## Mean nearest-neighbour distance, density, maximum atomic spin moment and formation energy for a set of crystals of four elements

The table lists the mean nearest-neighbour distance, density, maximum atomic spin moment and formation energy of 11 crystals of four elements, calculated with PBE in VASP 6.6.1.

| crystal | mean nearest-neighbour distance (Å) | density (g/cm³) | max. spin moment of an atom (μB) | formation energy (eV/atom) |
|---|---|---|---|---|
| MgCr4FeO8 (Imm2) | 1.99 | 4.68 | 3.4 | -1.9817 |
| MnCrC2O6 (R-3) | 1.48 | 3.69 | 4.5 | -1.4138 |
| SrCaFe2Bi4 (P4mm) | 3.02 | 8.10 | 2.8 | -0.1758 |
| Sc2FeNiO6 (R3) | 1.98 | 4.64 | 3.1 | -2.2277 |
| CeCo2SiGe (I4mm) | 2.46 | 7.50 | 0.5 | -0.6687 |
| Zn3Cd2CuO6 (P3m1) | 2.03 | 5.85 | 0.4 | -1.0671 |
| ZrTiCoSi2 (I-4m2) | 2.48 | 5.47 | 0.8 | -0.6092 |
| Co2CuP2I2 (F-43m) | 2.35 | 5.49 | 0.4 | -0.0256 |
| TiVCrN3 (P3m1) | 2.07 | 5.89 | 2.4 | -1.0516 |
| InFeBi2O6 (R3) | 2.11 | 8.10 | 3.9 | -1.2729 |
| TiV2WO8 (Pm) | 1.92 | 5.97 | 1.5 | -2.4390 |

At the extremes of formation energy stand Co2CuP2I2 with -0.0256 eV/atom and TiV2WO8 with -2.4390 eV/atom. Broadly, mean nearest-neighbour distance and formation energy rise together, so a larger mean nearest-neighbour distance usually means a higher formation energy.

Compare Sc2FeNiO6 and MnCrC2O6: the mean nearest-neighbour distance is 1.98 Å against 1.48 Å, so larger for Sc2FeNiO6, but the formation energy of Sc2FeNiO6, -2.2277 eV/atom, is lower than the -1.4138 eV/atom of MnCrC2O6. For the 6 crystals that contain oxygen, the formation energy averages -1.7337 eV/atom. For the others it averages -0.5062 eV/atom.